Density and volume per atom for a set of crystals of two elements: calculated values

This section reports calculated density and volume per atom for 10 crystals of two elements. All values were obtained with MACE-MPA-0 as implemented in MACE.

```
crystal  structure  density (g/cm³)  volume per atom (Å³)
CaMg     CsCl type             1.71                  31.2
NiRh          R-3m            10.43                  12.9
HfGe2         Cmcm            10.04                  17.8
LuN         P4/nmm            11.48                  13.7
Li2S         Pn-3m             1.04                  24.4
Fe2Si        P-3m1             7.06                  11.0
RhRu7         Amm2            12.11                  13.9
Pt2Si         Pnma            15.42                  15.0
AlF3     ReO3 type             2.89                  12.1
Lu2Te3        R-3c             7.19                  33.9
```

No crystal in the table exceeds the volume per atom of Lu2Te3, which is 33.9 Å³, and none falls below that of Fe2Si, which is 11.0 Å³. Sorting the crystals by volume per atom does not bring out any consistent trend in the density. Density equals the mean atomic mass divided by the volume per atom. When these quantities are given in u and Å³, the quotient is multiplied by 1.6605 to obtain g/cm³.